### Band gap and density of crystals that contain oxygen

This table holds band gap and density for 6 crystals that contain oxygen. The calculations used rVV10 as implemented in VASP 6.6.1.

| crystal | structure | band gap (eV) | density (g/cm³) |
|---|---|---|---|
| BaTiO3 | cubic perovskite | 1.7 | 5.9 |
| MgGeSn2O4 | Pm | 1.0 | 4.7 |
| PbO | Pmn2_1 | 1.6 | 9.5 |
| Ge4TeSeSO | Pm | 0.4 | 4.7 |
| TiClO | Pmmn | 0.0 | 3.4 |
| Zr2SiGeO8 | I-4m2 | 4.4 | 4.8 |

The band gap and the density mostly go together: a larger band gap usually means a higher density. The trend fails for Zr2SiGeO8 and PbO. Zr2SiGeO8 has the larger band gap of the two, 4.4 eV against 1.6 eV. Still, its density is lower, at 4.8 g/cm³ against 9.5 g/cm³. Of all crystals here, PbO has the highest density (9.5 g/cm³) and TiClO the lowest density (3.4 g/cm³).